For 10 films that contain cadmium I calculated the mean nearest-neighbour distance and surface energy with SevenNet-0, using SevenNet, and collected the results in the table below.

| crystal | crystal structure | film | mean nearest-neighbour distance (Å) | surface energy (J/m²) |
|---|---|---|---|---|
| CdHg(11-20) | R-3m | 3.5 Å | 3.06 | 0.2 |
| BaCd2P2(10-11) | P-3m1 | 6.9 Å | 2.74 | 0.3 |
| Cd5Te4Se(11-20) | R3m | 4.6 Å | 2.73 | 0.1 |
| Cd5Te4S(11-20) | R3m | 9.0 Å | 2.72 | 0.1 |
| CdHgS2(11-20) | P3m1 | 4.2 Å | 2.47 | 0.2 |
| CdO(001) | rock salt | 21.2 Å | 2.38 | 0.5 |
| Cd2SnO4(010) | Pbam | 10.0 Å | 2.13 | 0.7 |
| Zn2CdO3(010) | Imm2 | 20.4 Å | 2.01 | 0.8 |
| CdSiN2(010) | Pna2_1 | 13.3 Å | 1.86 | 1.5 |
| MgCd2C3N6(010) | C2/m | 15.5 Å | 1.50 | 0.4 |

Looking down the columns, crystals with a larger mean nearest-neighbour distance usually show a lower surface energy. Compare CdHg(11-20) with Cd5Te4Se(11-20). Although CdHg(11-20) has the larger mean nearest-neighbour distance, 3.06 Å against 2.73 Å, its surface energy of 0.2 J/m² is higher than that of Cd5Te4Se(11-20), 0.1 J/m². The mean nearest-neighbour distance ranges from 1.50 Å for MgCd2C3N6(010) up to 3.06 Å for CdHg(11-20).